Below are density of states near the Fermi level and substitution energy for 10 titanium-doped crystals, as obtained from calculations with PBEsol in SIESTA.

<table>
<tr><th>crystal</th><th>crystal structure</th><th>defect</th><th>DOS within 0.4 eV of the Fermi level (states/eV per atom)</th><th>substitution energy (eV)</th></tr>
<tr><td>TaVC2</td><td>R-3m</td><td>Ti-doped, cell of 28 atoms</td><td>0.41</td><td>−0.8</td></tr>
<tr><td>WMo2</td><td>I4/mmm</td><td>Ti-doped, cell of 27 atoms</td><td>0.55</td><td>−0.8</td></tr>
<tr><td>TaNb2C3</td><td>P2/m</td><td>Ti-doped, cell of 24 atoms</td><td>0.34</td><td>−0.7</td></tr>
<tr><td>YSc2N3</td><td>P-3m1</td><td>Ti-doped, cell of 36 atoms</td><td>0.07</td><td>−0.3</td></tr>
<tr><td>Sc</td><td>hcp</td><td>Ti-doped, cell of 36 atoms</td><td>1.68</td><td>0.3</td></tr>
<tr><td>ZrN</td><td>rock salt</td><td>Ti-doped, cell of 32 atoms</td><td>0.31</td><td>0.4</td></tr>
<tr><td>Ni8Si3Ge</td><td>Pm</td><td>Ti-doped, cell of 24 atoms</td><td>0.54</td><td>0.5</td></tr>
<tr><td>ScCuSi</td><td>P-62m</td><td>Ti-doped, cell of 27 atoms</td><td>0.28</td><td>0.5</td></tr>
<tr><td>SrCaZr2Al8</td><td>R3m</td><td>Ti-doped, cell of 48 atoms</td><td>0.49</td><td>0.8</td></tr>
<tr><td>MnAl6</td><td>Cmcm</td><td>Ti-doped, cell of 28 atoms</td><td>0.45</td><td>1.3</td></tr>
</table>

Density of states near the Fermi level and substitution energy show no consistent connection in these data. All defects considered are neutral. Their energies are given for atoms exchanged with the pure elements.